Each row is one of 14 films that contain silicon. The columns give ionisation energy and minimum direct gap. Every value was calculated with PBEsol, using GPAW.

```json
[
  {"crystal": "MgSiO3(100)", "crystal structure": "C2/m", "film": "18.5 Å", "ionisation energy (eV)": 7.75, "minimum direct gap (eV)": 4.655},
  {"crystal": "Sc2TiSiO7(010)", "crystal structure": "Cm", "film": "4.3 Å", "ionisation energy (eV)": 5.34, "minimum direct gap (eV)": 3.276},
  {"crystal": "Si3H(111)", "crystal structure": "–", "film": "9 Å, H-capped, H at the surface", "ionisation energy (eV)": 4.78, "minimum direct gap (eV)": 1.748},
  {"crystal": "Si3Sn(11-20)", "crystal structure": "R3m", "film": "6.1 Å, H-capped", "ionisation energy (eV)": 4.79, "minimum direct gap (eV)": 1.373},
  {"crystal": "Si5Ge(100)", "crystal structure": "I-4m2", "film": "5.8 Å, H-capped", "ionisation energy (eV)": 4.77, "minimum direct gap (eV)": 1.370},
  {"crystal": "Si2Ge(001)", "crystal structure": "C2/m", "film": "10.0 Å, H-capped", "ionisation energy (eV)": 4.87, "minimum direct gap (eV)": 1.333},
  {"crystal": "Si4GeC3(010)", "crystal structure": "Cm", "film": "6.4 Å", "ionisation energy (eV)": 4.92, "minimum direct gap (eV)": 1.085},
  {"crystal": "HfSiC2(11-20)", "crystal structure": "R3m", "film": "9.8 Å", "ionisation energy (eV)": 3.78, "minimum direct gap (eV)": 0.939},
  {"crystal": "MgSiAs2(110)", "crystal structure": "I-42d", "film": "10.5 Å", "ionisation energy (eV)": 5.20, "minimum direct gap (eV)": 0.904},
  {"crystal": "SiGe2(001)", "crystal structure": "C2/c", "film": "16.2 Å, H-capped", "ionisation energy (eV)": 4.44, "minimum direct gap (eV)": 0.702},
  {"crystal": "Ti2SiO3(11-20)", "crystal structure": "–", "film": "8 Å, Si at the surface", "ionisation energy (eV)": 4.18, "minimum direct gap (eV)": 0.392},
  {"crystal": "SrCaSi(010)", "crystal structure": "Pnma", "film": "9.8 Å", "ionisation energy (eV)": 2.90, "minimum direct gap (eV)": 0.351},
  {"crystal": "SiGe3(010)", "crystal structure": "Imm2", "film": "13.1 Å, H-capped", "ionisation energy (eV)": 4.27, "minimum direct gap (eV)": 0.308},
  {"crystal": "Si2GeC(11-20)", "crystal structure": "P6_3mc", "film": "8.6 Å", "ionisation energy (eV)": 4.50, "minimum direct gap (eV)": 0.204}
]
```

The highest ionisation energy belongs to MgSiO3(100), at 7.75 eV. The lowest belongs to SrCaSi(010), at 2.90 eV. The ionisation energy and the minimum direct gap tend to rise together. Crystals with a higher ionisation energy mostly have a larger minimum direct gap. MgSiAs2(110) and Si3H(111) form an exception. MgSiAs2(110) has a higher ionisation energy (5.20 eV against 4.78 eV). Its minimum direct gap is smaller all the same (0.904 eV against 1.748 eV). The 3 crystals that contain oxygen have a mean ionisation energy of 5.76 eV. The others average 4.47 eV.